**Calculated formation energy and mean nearest-neighbour distance of crystals that contain indium**

For 13 crystals that contain indium, the formation energy and mean nearest-neighbour distance given here were obtained from vdW-DF-C09 calculations carried out with SIESTA. Unlike the other columns, the mean atomic mass is derived from the formula rather than calculated.

| crystal | structure | formation energy (eV/atom) | mean atomic mass (u) | mean nearest-neighbour distance (Å) |
|---|---|---|---|---|
| InCuPb2 | P4/mmm | 0.2779 | 148.19 | 3.2334 |
| Ga2InCu | P4/mmm | 0.1422 | 79.45 | 2.9050 |
| GaInBiAs | Cm | -0.0409 | 117.11 | 2.6139 |
| Al3In3Co2Ag2 | Pm | -0.1044 | 75.90 | 2.5220 |
| InSb3Te6 | R3m | -0.1699 | 124.57 | 3.0338 |
| Al2Ga2In4Sb3As5 | Cm | -0.1852 | 87.04 | 2.5676 |
| GaIn4As3P2 | R3m | -0.2028 | 81.57 | 2.5488 |
| GaIn2As2P | Imm2 | -0.2041 | 80.03 | 2.5340 |
| GaIn4N5 | I-4 | -0.2834 | 59.90 | 2.0728 |
| LiIn2AgTe4 | I-4 | -0.3534 | 106.86 | 2.7607 |
| VInO4 | Cmmm | -2.0992 | 38.29 | 1.9105 |
| InF3 | ReO3 type | -2.4512 | 42.95 | 2.0890 |
| InF3 | R-3c | -2.5343 | 42.95 | 2.1076 |

In general, a higher formation energy goes along with a larger mean nearest-neighbour distance in this set. Al3In3Co2Ag2 and LiIn2AgTe4 go against this: Al3In3Co2Ag2 has the higher formation energy of the two (-0.1044 eV/atom against -0.3534 eV/atom), yet its mean nearest-neighbour distance is smaller (2.5220 Å against 2.7607 Å). Among the entries, InCuPb2 has the highest formation energy at 0.2779 eV/atom, while InF3 (R-3c) has the lowest, at -2.5343 eV/atom. For the 6 crystals that contain gallium, the mean formation energy comes to -0.1290 eV/atom, and for the others to -1.0621 eV/atom.